Mean nearest-neighbour distance and density of crystals with the half-Heusler structure that contain antimony

Below are calculated mean nearest-neighbour distance and density for 9 crystals with the half-Heusler structure that contain antimony. Method: r2SCAN+rVV10, program: the unnamed code. Mean atomic mass is listed for reference. It follows from the formula.

```
crystal	mean nearest-neighbour distance (Å)	mean atomic mass (u)	density (g/cm³)
YPtSb	2.8405	135	9.5
YNiSb	2.7307	90	7.1
NiSnSb	2.7192	100	8.0
LuNiSb	2.6839	118	9.9
InNiSb	2.6800	98	8.3
MgNiSb	2.6037	68	6.3
NbFeSb	2.5583	90	8.7
ZnNiSb	2.5364	82	8.1
TiCoSb	2.5270	76	7.6
```

On the whole, mean atomic mass goes up with density: where the density is higher, the mean atomic mass tends to be higher too. This does not hold for NbFeSb and NiSnSb, though: the density of NbFeSb is higher (8.7 g/cm³ compared with 8.0 g/cm³), yet its mean atomic mass is lower than that of NiSnSb (90 u compared with 100 u). NiSnSb comes out less dense than NbFeSb despite its heavier atoms. This follows from the volume per atom: 20.64 Å³ for NiSnSb, 17.19 Å³ for NbFeSb. With density equal to mass over volume per atom, the extra room wins. LuNiSb has the highest density in the table at 9.9 g/cm³, and MgNiSb the lowest at 6.3 g/cm³.